A table of maximum zone-centre phonon frequency without LO shift and density for crystals of two elements

Using PET-OMat-S as implemented in UPET, we computed the maximum zone-centre phonon frequency without LO shift and density of 10 crystals of two elements, and the table shows them side by side.

```json
[
  {"crystal": "GaP", "structure": "wurtzite", "max. phonon at Γ, no LO shift (cm⁻¹)": 349.14, "density (g/cm³)": 4.0},
  {"crystal": "BAs", "structure": "wurtzite", "max. phonon at Γ, no LO shift (cm⁻¹)": 691.37, "density (g/cm³)": 5.1},
  {"crystal": "V2Co", "structure": "antifluorite", "max. phonon at Γ, no LO shift (cm⁻¹)": 218.60, "density (g/cm³)": 6.3},
  {"crystal": "Fe2Ni", "structure": "antifluorite", "max. phonon at Γ, no LO shift (cm⁻¹)": 259.02, "density (g/cm³)": 7.0},
  {"crystal": "Mn4N", "structure": "Pm-3m", "max. phonon at Γ, no LO shift (cm⁻¹)": 613.32, "density (g/cm³)": 7.4},
  {"crystal": "Cr5Ni", "structure": "Cmmm", "max. phonon at Γ, no LO shift (cm⁻¹)": 302.33, "density (g/cm³)": 7.7},
  {"crystal": "LaPb2", "structure": "P6/mmm", "max. phonon at Γ, no LO shift (cm⁻¹)": 86.24, "density (g/cm³)": 9.5},
  {"crystal": "Cu2Pb", "structure": "I4/mmm", "max. phonon at Γ, no LO shift (cm⁻¹)": 175.63, "density (g/cm³)": 10.4},
  {"crystal": "CuRh", "structure": "CsCl type", "max. phonon at Γ, no LO shift (cm⁻¹)": 232.49, "density (g/cm³)": 10.6},
  {"crystal": "Cd4Pt3", "structure": "C2/m", "max. phonon at Γ, no LO shift (cm⁻¹)": 173.49, "density (g/cm³)": 11.7}
]
```

At the top stands Cd4Pt3, whose density of 11.7 g/cm³ is the highest in the table. At the other end lies GaP, at 4.0 g/cm³. As a rule, though not without exceptions, the maximum zone-centre phonon frequency without LO shift is lower where the density is higher. Cr5Ni and V2Co do not fit the pattern. The density of Cr5Ni, 7.7 g/cm³, is higher than that of V2Co, 6.3 g/cm³, but its maximum zone-centre phonon frequency without LO shift is higher: 302.33 cm⁻¹ versus 218.60 cm⁻¹.